The values in this table come from WC calculations in GPAW and cover the density, mean nearest-neighbour distance and bulk modulus of 6 crystals that contain indium. The mean atomic mass in the table follows from the formula and is not a calculated result.

\begin{tabular}{lrrrrr}
\hline
crystal & structure & density (g/cm³) & mean nearest-neighbour distance (Å) & mean atomic mass (u) & bulk modulus (GPa) \\
\hline
In2AsP & P-4m2 & 5.22 & 2.5743 & 83.9 & 61.22 \\
GaInAs2 & P-4m2 & 5.44 & 2.5194 & 83.6 & 63.04 \\
InAlSb2 & P-4m2 & 5.08 & 2.7070 & 96.3 & 49.42 \\
InP & wurtzite & 4.79 & 2.5395 & 72.9 & 67.94 \\
AlInAs2 & P-4m2 & 4.78 & 2.5104 & 72.9 & 64.72 \\
TiInAu & half-Heusler & 9.75 & 2.7094 & 119.9 & 120.32 \\
\hline
\end{tabular}

Crystals with a larger mean nearest-neighbour distance mostly have a higher mean atomic mass as well. Counter to this tendency, the mean atomic mass of InP (72.9 u) is lower than that of GaInAs2 (83.6 u), even though the mean nearest-neighbour distance of InP is larger (2.5395 Å vs 2.5194 Å). TiInAu has the largest mean nearest-neighbour distance in the table, at 2.7094 Å, and AlInAs2 the smallest, at 2.5104 Å.